We compute the electron–phonon coupling constant, mean nearest-neighbour distance, density of states near the Fermi level and c-axis phonon-limited resistivity at 300 K of 8 crystals of space group P4mm that contain tungsten with r2SCAN, using the unnamed code, and collect the results in the table.

```
crystal   electron–phonon coupling λ  mean nearest-neighbour distance (Å)  DOS within 0.2 eV of the Fermi level (states/eV per atom)  c-axis phonon-limited resistivity at 300 K (μΩ cm)
Nb2W2CN                          0.6                                2.171                                                      0.310                                                  40
TiTaAlW                          0.5                                2.758                                                      0.536                                                  61
TiNbAlW                          0.5                                2.756                                                      0.530                                                  83
TiWGe2                           0.4                                2.672                                                      0.479                                                  51
TiAlWMo                          0.2                                2.717                                                      0.497                                                  59
NbWSi3Ge                         0.2                                2.632                                                      0.225                                                  48
W2Si3Ge                          0.1                                2.590                                                      0.083                                                  10
WMoSi3Ge                         0.1                                2.593                                                      0.075                                                  11
```

TiTaAlW shows the largest mean nearest-neighbour distance in the table (2.758 Å), while Nb2W2CN shows the smallest (2.171 Å). Where the mean nearest-neighbour distance is larger, the c-axis phonon-limited resistivity at 300 K is usually higher too. One exception involves TiTaAlW and TiNbAlW. The mean nearest-neighbour distance of TiTaAlW is larger (2.758 Å against 2.756 Å), but its c-axis phonon-limited resistivity at 300 K is lower (61 μΩ cm against 83 μΩ cm).